Crystals that contain tungsten: mean nearest-neighbour distance and density

This table contains calculated values of the mean nearest-neighbour distance and density for 19 crystals that contain tungsten. The calculations were made with r2SCAN+SOC in the unnamed plane-wave code. Values of the mean atomic mass derive from the formula rather than from the calculations.

\begin{tabular}{lrrr}
\hline
crystal & mean atomic mass (u) & mean nearest-neighbour distance (Å) & density (g/cm³) \\
\hline
W3N2 (R-3m) & 116 & 2.1717 & 16.97 \\
W2C (P-31m) & 127 & 2.0984 & 16.87 \\
HfW2 (cubic Laves) & 182 & 2.8356 & 16.63 \\
TaAl2W5 (P-4m2) & 144 & 2.5724 & 15.31 \\
RuWN (P4/nmm) & 100 & 2.3009 & 14.38 \\
HfTaWC3 (Imm2) & 97 & 2.2195 & 14.32 \\
ZrW2N3 (I4/mmm) & 83 & 2.1408 & 12.92 \\
Ti4W5 (P-3m1) & 123 & 2.6208 & 12.81 \\
WMoN2 (Pmm2) & 77 & 2.1659 & 12.60 \\
WGe2 (I4/mmm) & 110 & 2.6688 & 12.09 \\
Nb2W (I4/mmm) & 123 & 2.7901 & 11.89 \\
ZnWN2 (P6\_3/mmc) & 69 & 2.1349 & 11.72 \\
WMo3N4 (P6\_3mc) & 66 & 2.1409 & 10.89 \\
WSiN2 (P3m1) & 60 & 1.8155 & 9.59 \\
Ti2W (Cmcm) & 93 & 2.6138 & 9.40 \\
Zr2WSi2 (P4/mbm) & 84 & 2.5625 & 8.24 \\
Zr3WSi2 (Fmm2) & 86 & 2.6849 & 8.01 \\
WPb3BrClO5 (Cmcm) & 91 & 2.2431 & 7.91 \\
WO3 (Pbcn) & 58 & 1.7844 & 7.17 \\
\hline
\end{tabular}

The density ranges from 7.17 g/cm³ for WO3 to 16.97 g/cm³ for W3N2. Crystals with a higher density tend to have a higher mean atomic mass as well. WMoN2 does not follow this tendency. Compared with Ti2W, it has the higher density (12.60 g/cm³ against 9.40 g/cm³), but the lower mean atomic mass (77 u against 93 u). A volume per atom of 16.468 Å³ is found for Ti2W, compared with 10.144 Å³ for WMoN2. This difference outweighs the higher mean atomic mass of Ti2W, and so Ti2W is the less dense of the two. W2C and HfW2 have nearly the same density (16.87 g/cm³ and 16.63 g/cm³), but their mean atomic mass differs clearly (127 u and 182 u). For the 3 crystals that contain silicon, the density averages 8.61 g/cm³. The remaining crystals average 12.74 g/cm³.